The table below lists the minimum direct gap, isotopically pure lattice thermal conductivity at 300 K and mean nearest-neighbour distance of 12 crystals that contain beryllium, as calculated with r2SCAN in VASP.

```
crystal,structure,minimum direct gap (eV),"lattice thermal conductivity at 300 K, single isotopes (W/(m K))",mean nearest-neighbour distance (Å)
Be2SeS,I-42d,3.3,68,2.1481
Zn2BeS3,R3m,3.4,19,2.2165
BeSe,zinc blende,5.0,247,2.2374
ZnBeHgS3,P3m1,1.3,2,2.2442
Zn2BeSe2S,Imm2,2.6,16,2.3064
CsBe4P3,P4/mmm,1.2,10,2.3639
Zn2BeTeSe2,P3m1,1.9,18,2.3759
Be4Te3Se,P-4m2,2.3,57,2.3852
NaBeP,P6_3/mmc,2.3,17,2.4282
LiBeSb,P6_3mc,1.5,9,2.5634
NaBeSb,P6_3/mmc,1.9,8,2.7134
NaBeBi,P6_3/mmc,1.2,5,2.7752
```

As a rule, those crystals whose minimum direct gap is larger also have an isotopically pure lattice thermal conductivity at 300 K that is higher. Not every crystal fits. Zn2BeSe2S has a larger minimum direct gap than Zn2BeTeSe2 (2.6 eV against 1.9 eV), but a lower isotopically pure lattice thermal conductivity at 300 K (16 W/(m K) against 18 W/(m K)).